**Table of density, mean nearest-neighbour distance and density of states near the Fermi level for crystals of three elements**

Calculated values of the density, mean nearest-neighbour distance and density of states near the Fermi level follow for 12 crystals of three elements. The method is optB86b-vdW, and the program is VASP.

| crystal | density (g/cm³) | mean nearest-neighbour distance (Å) | DOS within 0.2 eV of the Fermi level (states/eV per atom) |
|---|---|---|---|
| NaZnSb (P4/nmm) | 4.78 | 2.9228 | 0.12 |
| CsInCl3 (cubic perovskite) | 3.75 | 2.9199 | 0.18 |
| BaZn2As2 (I4/mmm) | 6.08 | 2.7500 | 0.05 |
| TaAl2Cu (I4/mmm) | 8.05 | 2.6804 | 1.09 |
| ZrHfSi4 (F222) | 6.47 | 2.6471 | 0.32 |
| AlGaAu (half-Heusler) | 8.76 | 2.6241 | 0.30 |
| Pd3TeSe5 (P3m1) | 7.54 | 2.5684 | 0.43 |
| MnGaPt (P6_3/mmc) | 12.21 | 2.5598 | 0.60 |
| TiTaSi4 (F222) | 6.58 | 2.5456 | 0.26 |
| Hf5NbC3 (P31m) | 11.94 | 2.2485 | 0.81 |
| AlMoN2 (P-3m1) | 6.79 | 2.0605 | 0.29 |
| HgSiN2 (P-6m2) | 7.21 | 1.9857 | 0.46 |

Highest value of density: MnGaPt, 12.21 g/cm³. Lowest value: CsInCl3, 3.75 g/cm³. A higher density generally goes with a higher density of states near the Fermi level. An exception: AlGaAu, with a higher density than HgSiN2 (8.76 g/cm³ against 7.21 g/cm³), has a density of states near the Fermi level of 0.30 states/eV per atom, which is lower than the 0.46 states/eV per atom of HgSiN2.